The mean nearest-neighbour distance, density and band gap shown for these 9 crystals that contain phosphorus are calculated values, obtained with r2SCAN in VASP.

```
crystal      structure  mean nearest-neighbour distance (Å)  density (g/cm³)  band gap (eV)
Al4Sb2PN           R3m                                2.301            3.740           0.00
RbSn4P3O12       F-43c                                1.726            3.914           4.19
AlGaIn3AsP4         Cm                                2.433            4.448           1.34
Cd2GeSnAsP3         Pc                                2.434            4.873           0.00
Ga4As3P           P3m1                                2.417            5.015           1.09
AlGaIn6P8         Amm2                                2.534            5.322           0.00
CuAg2PSe4          I-4                                2.371            5.580           0.64
TaNbP2           P-6m2                                2.537            8.770           0.00
ZrHfW2P4          Pmm2                                2.504            9.781           0.00
```

- Al4Sb2PN has the lowest density in the set, 3.740 g/cm³, while that of ZrHfW2P4 is the highest, at 9.781 g/cm³.
- In most rows, density and mean nearest-neighbour distance move together: a higher density usually comes with a larger mean nearest-neighbour distance.
- The rule does not hold for every pair. CuAg2PSe4 has a higher density than Cd2GeSnAsP3 (5.580 g/cm³ against 4.873 g/cm³), yet a smaller mean nearest-neighbour distance (2.371 Å against 2.434 Å).